Films that contain platinum, surface energy and work function

The table below lists 11 films that contain platinum with their surface energy and work function. All values were calculated with r2SCAN in GPAW.

```
crystal          crystal structure    film  surface energy (J/m²)  work function (eV)
Pt2Mo(001)                    Immm  16.5 Å                  2.440                5.45
NiPtRu2(110)                  Pmmm   8.7 Å                  2.114                5.28
AuPt(11-20)                WC type   9.7 Å                  1.403                5.16
PdPtAs4(100)                   P-1  16.7 Å                  1.369                4.98
NiPtSi2(100)                Pmn2_1   7.0 Å                  1.723                4.92
PtGe2(001)                    Pnnm   5.8 Å                  1.036                4.65
HfPtSi(010)                   Pnma   7.8 Å                  2.428                4.59
AlPt(001)                    P2_13   7.3 Å                  1.505                4.56
Ti2PdPtSi2(100)             Pmn2_1   5.7 Å                  2.350                4.52
PtSn4(110)                    Ccce   5.6 Å                  0.526                4.48
Nb2PtRu(110)                P4/mmm   4.0 Å                  2.374                4.35
```

For these crystals, the surface energy and the work function appear to be unrelated. The work function is largest for Pt2Mo(001) (5.45 eV) and smallest for Nb2PtRu(110) (4.35 eV).